For 12 crystals that contain indium, the table gives the elastic constant C44 and elastic constant C13 as calculated with SevenNet-l3i5. The calculations were run in SevenNet 0.13.0.

```
crystal      structure  C44 (GPa)  C13 (GPa)
AlInFe2Co4      P4/nmm      90.63      178.3
YInN2         I4_1/amd      87.78      100.9
MgGa3InCdO8        R3m      48.56       99.4
In2Cu9Au          P3m1      32.18       80.8
TaIn2Ni         I4/mmm      30.21      100.8
AlGaIn2O4        P-3m1      25.38        0.4
InAuPdSn          P3m1      21.14       65.5
In6As5P           P3m1      20.69       31.1
Sc2GaInS6           R3      18.98       48.4
Sc2GaInSe6       P-3m1      17.87       28.4
MgHfInC          P-6m2      16.77       33.9
AlInTe2           R-3m      16.31       25.7
```

As a general tendency, the elastic constant C44 and the elastic constant C13 rise together: crystals whose elastic constant C44 is higher usually have a higher elastic constant C13. MgHfInC and AlGaIn2O4 are one counterexample. The elastic constant C44 of AlGaIn2O4 (25.38 GPa) is higher than that of MgHfInC (16.77 GPa), but the elastic constant C13 of AlGaIn2O4 (0.4 GPa) is lower than that of MgHfInC (33.9 GPa). The elastic constant C13 ranges from 0.4 GPa for AlGaIn2O4 to 178.3 GPa for AlInFe2Co4.